**Crystals of three elements: density and volume per atom**

VASP calculations at the SG4 level gave the density and volume per atom of the 10 crystals of three elements listed here.

| crystal | density (g/cm³) | volume per atom (Å³) |
|---|---|---|
| MgGeP2 (I-42d) | 3.04 | 21.720 |
| CaCu2O3 (Pmmn) | 4.90 | 12.155 |
| ScTiN2 (R-3m) | 4.97 | 10.098 |
| BaAsF (Cmcm) | 5.54 | 23.122 |
| Ba2MgO3 (P-3m1) | 5.81 | 16.532 |
| MgZn2O3 (P-3m1) | 5.85 | 9.611 |
| In2SeS (P4/mmm) | 6.15 | 22.987 |
| NbGaO2 (R-3m) | 6.55 | 12.342 |
| LaTaO4 (Cmc2_1) | 7.87 | 13.505 |
| CoPdO2 (R-3m) | 8.14 | 10.064 |

Knowing the density of a crystal in this table says little about its volume per atom. The density follows from the mean atomic mass over the volume per atom, times 1.6605 to convert from u/Å³ to g/cm³.